Calculated volume per atom, band gap and density of crystals of space group Imm2

The table below lists the volume per atom, band gap and density of 18 crystals of space group Imm2, calculated with r2SCAN in VASP.

| crystal | volume per atom (Å³) | band gap (eV) | density (g/cm³) |
|---|---|---|---|
| AlB2Sb3 | 21.65 | 0.41 | 5.292 |
| Ta2NbV2C5 | 10.37 | 0.00 | 9.874 |
| B3AsN2 | 8.24 | 0.37 | 4.548 |
| Ag2GeS3 | 22.19 | 0.15 | 4.795 |
| Zn4Cd3O7 | 13.65 | 0.44 | 6.178 |
| Co3NiRuSi10 | 13.04 | 0.00 | 5.241 |
| BaSrSn2Se6 | 29.07 | 0.00 | 5.348 |
| Ga2InAs3 | 24.56 | 0.50 | 5.399 |
| YGaInN3 | 12.35 | 1.09 | 7.069 |
| RuRe3 | 14.40 | 0.00 | 19.018 |
| Al2InAsP2 | 22.81 | 1.53 | 3.708 |
| Si2Ge2PbC | 19.86 | 0.00 | 5.861 |
| SiSn2 | 29.64 | 0.27 | 4.958 |
| Ga5Sb3P2 | 25.07 | 0.46 | 5.139 |
| Hg2PbTe2Se | 37.14 | 0.59 | 7.023 |
| ScHfW2Mo2 | 18.14 | 0.00 | 11.945 |
| Sc3AlInN5 | 11.13 | 1.25 | 5.172 |
| Al2GaBi2P | 27.65 | 0.00 | 5.732 |

The values in the table reveal no clear connection between volume per atom and density. The mean atomic mass in u, divided by the volume per atom in Å³ and multiplied by 1.6605, gives the density in g/cm³. The mean volume per atom is 10.57 Å³ among the 3 crystals that contain nitrogen and 21.95 Å³ among the others. The volume per atom ranges from 8.24 Å³ for B3AsN2 to 37.14 Å³ for Hg2PbTe2Se.